**Fermi velocity and density of states near the Fermi level of crystals that contain copper**

17 crystals that contain copper listed. Their Fermi velocity and density of states near the Fermi level were calculated with r2SCAN, run in VASP. Note on geometry. Relaxed earlier with PBE, a different method. Not computed: mean atomic mass. It is fixed by the formula.

```
crystal,structure,mean Fermi velocity (×10⁵ m/s),mean atomic mass (u),DOS within 0.2 eV of the Fermi level (states/eV per atom)
AlCu,Pmmn,8.9,45,0.23
ZnCuO2,P-6m2,3.6,40,0.24
InCu2Sb,P-6m2,10.0,91,0.30
Al2CuAg,P4/mmm,9.2,56,0.33
TiCoCuPt,P4mm,4.1,91,0.33
Al3Cu,R-3m,10.5,36,0.35
Cu2Pt,CdI2 type,8.5,107,0.35
Cu2BiSb,P-6m2,7.9,114,0.41
MgCuO2,P-6m2,2.9,30,0.45
InNiCu,P3m1,6.1,79,0.48
NiCu3,R-3m,5.6,62,0.51
Zr2Cu,I4/mmm,4.1,82,0.55
TiAlCoCu,P4mm,2.9,49,0.66
CoCu2,I4/mmm,4.0,62,0.68
CdCuS2,P-4m2,2.9,60,0.80
TiCoCuRu,P4mm,2.4,68,0.89
CuRh3,Pmmm,2.9,93,1.28
```

The density of states near the Fermi level of CuRh3 is the highest here, 1.28 states/eV per atom. That of AlCu is the lowest, 0.23 states/eV per atom. Crystals with a higher Fermi velocity mostly have a lower density of states near the Fermi level. Not without exceptions. One case that does not fit: Cu2BiSb against ZnCuO2. The Fermi velocity of Cu2BiSb is higher (7.9 ×10⁵ m/s against 3.6 ×10⁵ m/s). Its density of states near the Fermi level is higher (0.41 states/eV per atom against 0.24 states/eV per atom).